## Band gap on the k-point mesh and maximum atomic spin moment for a set of crystals of four elements

The table below lists the calculated band gap on the k-point mesh and maximum atomic spin moment of 16 crystals of four elements, obtained with r2SCAN in VASP 6.6.1. Structural relaxation was not part of these runs: it had been done before with PBE+U. Zero stands for any gap under 0.1 eV. Only the mean atomic mass was obtained without calculation, simply from the formula.

```
crystal              mean atomic mass (u)  gap on the k-point mesh (eV)  max. spin moment of an atom (μB)
Sr2FeSb2O6 (I4/mmm)                 51.87                          0.00                              3.91
MnCu2SiO5 (P4/nmm)                  32.23                          0.00                              4.15
Ba5Ti4CrO15 (Cmmm)                  46.80                          0.00                              2.27
Mn8Zn3NiO16 (P-4m2)                 33.94                          0.00                              3.73
CdCoCuF6 (P-31c)                    38.76                          0.00                              2.82
Nb2FeCo2O8 (C2/c)                   37.50                          0.00                              3.70
Ca3MnOs2O9 (Cmcm)                   46.64                          0.28                              4.21
NaV2CrO6 (Cmm2)                     27.29                          0.37                              3.04
CaCrCuF6 (P-31c)                    29.96                          0.42                              2.91
RbNa7Fe2O6 (C2/m)                   28.38                          0.48                              3.53
Li2VTl3F9 (Pmc2_1)                  56.60                          0.82                              0.97
K2Cr2B2O7 (P1)                      24.29                          0.83                              2.95
Ca3NiRu2O9 (Cmcm)                   35.00                          0.89                              1.74
CrFeAg2O4 (C2)                      48.45                          1.07                              4.12
RbFeSn3O8 (Cm)                      48.11                          1.55                              4.14
CsKMn2F6 (P4/mmm)                   39.59                          3.92                              4.60
```

The maximum atomic spin moment ranges from 0.97 μB for Li2VTl3F9 up to 4.60 μB for CsKMn2F6. Plotted against each other, mean atomic mass and maximum atomic spin moment would show no clear trend in this table. The 4 crystals that contain manganese have a mean maximum atomic spin moment of 4.17 μB. The others average 3.01 μB.